# Maximum atomic spin moment and density of states near the Fermi level of point defects in crystals that contain nickel

11 point defects in crystals that contain nickel listed. Their maximum atomic spin moment and density of states near the Fermi level were calculated with PBE, run in GPAW 26.7.0.

\begin{tabular}{lrrrr}
\hline
crystal & crystal structure & defect & max. spin moment of an atom (μB) & DOS within 0.4 eV of the Fermi level (states/eV per atom) \\
\hline
FeNiP & P-62m & Fe-on-P antisite (next to 3 Fe and 6 Ni), cell of 27 atoms & 2.84 & 0.72 \\
Co2Ni9Pt & P4/mmm & 11.1\% Cu & 1.81 & 1.43 \\
Fe3Co2Ni & P4/mmm & Pd-doped, cell of 24 atoms & 2.75 & 0.88 \\
Fe2Ni3Pt3 & P4mm & 8.33\% Cu & 3.07 & 0.94 \\
NiPdGe & P4/nmm & 12.5\% Fe & 1.93 & 0.32 \\
Fe2Ni & CdI2 type & Zn-doped, cell of 27 atoms & 2.58 & 1.11 \\
Fe3Ni3Pt2 & P-4m2 & 16.7\% Ga & 2.91 & 0.89 \\
FeCoNi & I4mm & C interstitial, cell of 28 atoms & 2.64 & 1.06 \\
CoNiO2 & R-3m & Sb-doped, cell of 28 atoms & 2.30 & 0.61 \\
NiPd & P-3m1 & 16.7\% Cu & 0.83 & 1.40 \\
Al3CoNi2 & Cmmm & Ni vacancy, cell of 23 atoms & 0.30 & 0.51 \\
\hline
\end{tabular}

Sorting by maximum atomic spin moment says little about density of states near the Fermi level here.